## Record of density and mean nearest-neighbour distance for crystals that contain oxygen

For 15 crystals that contain oxygen, the density and mean nearest-neighbour distance were calculated with SevenNet-l3i5+D3(BJ) using SevenNet 0.13.0. The results are tabulated below. Mean atomic mass was not a result of the runs. It was worked out from each formula.

```
crystal             mean atomic mass (u)  density (g/cm³)  mean nearest-neighbour distance (Å)
La3YI4O4 (I4mm)                       90            5.832                                 2.68
ZnCdO2 (R3m)                          52            6.082                                 2.04
ScAlO3 (R-3)                          24            3.946                                 1.92
LaAl2BiO6 (P4/nbm)                    50            7.626                                 2.02
LuAlO3 (P3m1)                         50            7.160                                 1.94
La2TeO2 (I4/mmm)                      87            6.681                                 2.61
TaAlO4 (C2/m)                         45            6.306                                 1.87
MgZn3O4 (Pm)                          36            4.883                                 1.98
MgZn3O4 (Pmm2)                        36            4.889                                 1.98
ZnSn3O4 (Pmm2)                        61            5.799                                 2.12
LaYTa2O8 (C2)                         60            7.589                                 1.99
SiO2 (fluorite)                       20            4.218                                 1.97
ZrHf3O8 (I-42m)                       63            9.364                                 2.06
BiIO (P4/nmm)                        117            8.079                                 2.69
Zr3HfO8 (P-4m2)                       48            7.056                                 2.09
```

Of the crystals in the table, BiIO had the largest mean nearest-neighbour distance (2.69 Å) and TaAlO4 the smallest mean nearest-neighbour distance (1.87 Å). Crystals with a larger mean nearest-neighbour distance mostly had a higher mean atomic mass as well. One case ran the other way: Zr3HfO8, with the larger mean nearest-neighbour distance (2.09 Å against 1.99 Å for LaYTa2O8), had a mean atomic mass of 48 u, lower than the 60 u of LaYTa2O8. SiO2 and TaAlO4 also went against the trend. SiO2 had the larger mean nearest-neighbour distance of the two (1.97 Å against 1.87 Å), but its mean atomic mass was lower, at 20 u against 45 u for TaAlO4. The mean atomic mass of LaYTa2O8 (60 u) differed clearly from that of SiO2 (20 u), even though their mean nearest-neighbour distance was nearly equal (1.99 Å and 1.97 Å).